**Calculated electronic permittivity and formation energy of crystals that contain beryllium**

For 13 crystals that contain beryllium, the electronic permittivity and formation energy were calculated with PBE in VASP 6.6.1. The results are given in the following table.

| crystal | structure | electronic relative permittivity | formation energy (eV/atom) |
|---|---|---|---|
| LiBeSb | P6_3/mmc | 14.7 | -0.173 |
| BeS | zinc blende | 5.3 | -1.060 |
| ZnBe3O4 | Amm2 | 3.3 | -2.307 |
| Y3BePS4 | P-43m | 7.7 | -1.581 |
| BaBe3O4 | P-62c | 3.3 | -2.714 |
| BeF2 | rutile | 2.3 | -2.951 |
| Be2TeS | P-4m2 | 6.5 | -0.605 |
| SrBe3O4 | P-62c | 3.1 | -2.773 |
| CaBe2CS | P3m1 | 7.3 | -0.536 |
| Li2Be2CS | P4mm | 7.0 | -0.439 |
| MgBe3O4 | Cm | 3.1 | -2.602 |
| Zn3BeS4 | P-43m | 5.7 | -0.846 |
| LuBe2N2Cl | P-6m2 | 6.2 | -0.998 |

Of the crystals in the table, LiBeSb has the highest formation energy, at -0.173 eV/atom, and BeF2 has the lowest, at -2.951 eV/atom. The data indicate that formation energy and electronic permittivity tend to increase together. A higher formation energy is mostly accompanied by a higher electronic permittivity.

One exception is Be2TeS, compared with Y3BePS4. Although the formation energy of Be2TeS is higher (-0.605 eV/atom against -1.581 eV/atom), its electronic permittivity (6.5) is lower than that of Y3BePS4 (7.7). The 4 crystals that contain oxygen have a mean formation energy of -2.599 eV/atom, compared with -1.021 eV/atom for the remaining crystals.